Calculations with AM05 in VASP provided the density and elastic constant C11 of the 9 crystals that contain silicon listed here.

\begin{tabular}{lrrr}
\hline
crystal & structure & density (g/cm³) & C11 (GPa) \\
\hline
OsSi & CsCl type & 14.407 & 642 \\
SiC & zinc blende & 3.222 & 388 \\
Sr2SiO4 & I4/mmm & 5.289 & 223 \\
NiSi2 & fluorite & 4.907 & 204 \\
LiPd2Si & Heusler & 8.137 & 187 \\
SiGe & R-3m & 3.885 & 162 \\
SiGe & zinc blende & 3.887 & 137 \\
Mg2Si & antifluorite & 2.011 & 119 \\
SiO2 & P3\_221 & 2.486 & 80 \\
\hline
\end{tabular}

Of the crystals listed, OsSi has the highest elastic constant C11 (642 GPa) and SiO2 the lowest (80 GPa). Crystals with a higher elastic constant C11 mostly have a higher density as well. SiC and LiPd2Si run against this tendency. The elastic constant C11 is 388 GPa for SiC and 187 GPa for LiPd2Si, but the density of SiC, 3.222 g/cm³, is lower than that of LiPd2Si, 8.137 g/cm³.